The 6 crystals of three elements in the table were treated with HSE06 in the unnamed code, and their Poisson's ratio, effective hole mass and maximum zone-centre phonon frequency without LO shift are given as calculated.

\begin{tabular}{lrrr}
\hline
crystal & Poisson's ratio & hole mass (mₑ) & max. phonon at Γ, no LO shift (cm⁻¹) \\
\hline
ZrCdN2 (P3m1) & 0.3361 & 0.454 & 659 \\
MgHfN2 (P3m1) & 0.3178 & 0.504 & 697 \\
MgNb2O6 (C2/m) & 0.3222 & 2.342 & 897 \\
MgAs2O6 (C2/m) & 0.2101 & 2.591 & 991 \\
Sc4GaN5 (R-3m) & 0.2393 & 0.639 & 704 \\
AlAgS2 (P3m1) & 0.3166 & 0.668 & 448 \\
\hline
\end{tabular}

Crystals with a larger effective hole mass tend to have a higher maximum zone-centre phonon frequency without LO shift as well. AlAgS2 is an exception: its effective hole mass is larger than that of MgHfN2 (0.668 mₑ against 0.504 mₑ), yet its maximum zone-centre phonon frequency without LO shift is lower (448 cm⁻¹ against 697 cm⁻¹). A mean maximum zone-centre phonon frequency without LO shift of 862 cm⁻¹ is found for the 3 crystals that contain magnesium, compared with 604 cm⁻¹ for all others.